What follows is a table of bulk modulus, elastic constant C11 and lattice parameter a for 8 crystals with the rock-salt structure, computed with PW91 in VASP.

```
crystal  bulk modulus (GPa)  C11 (GPa)   a (Å)
NbN                  308.92        641  4.4576
VN                   318.81        616  4.1263
HfN                  272.54        589  4.5382
ZrN                  251.05        534  4.5984
ScN                  201.84        393  4.5154
InN                  160.73        251  4.7086
GeS                   65.02        171  5.4409
GeSe                  59.14        160  5.6690
```

Mostly, the crystals with a higher elastic constant C11 also show a higher bulk modulus. Against the tendency, NbN and VN stand the other way round in bulk modulus: NbN has the higher elastic constant C11 (641 GPa vs. 616 GPa), but a bulk modulus of 308.92 GPa, which is lower than 318.81 GPa.